# Minimum direct gaps for crystals that contain barium

For 7 crystals that contain barium, the table shows minimum direct gaps. These are results of LDA calculations run in PySCF. Crystal structures were relaxed with PBE before these calculations. The mean atomic mass comes from the formula, not from the calculations.

```
crystal           structure  minimum direct gap (eV)  mean atomic mass (u)
BaZrO3     cubic perovskite                    3.224                  55.3
Ba2CaWO6               I4/m                    3.075                  59.5
BaTiO3                 Amm2                    2.822                  46.6
Ba2CaTeO6              I4/m                    2.685                  53.8
BaO               rock salt                    1.960                  76.7
BaTiO3     cubic perovskite                    1.787                  46.6
BaLiBi                P-62m                    0.574                 117.8
```

Of the crystals listed, BaZrO3 has the largest minimum direct gap (3.224 eV). The smallest belongs to BaLiBi (0.574 eV). There is no clear relation between the minimum direct gap and the mean atomic mass in this table.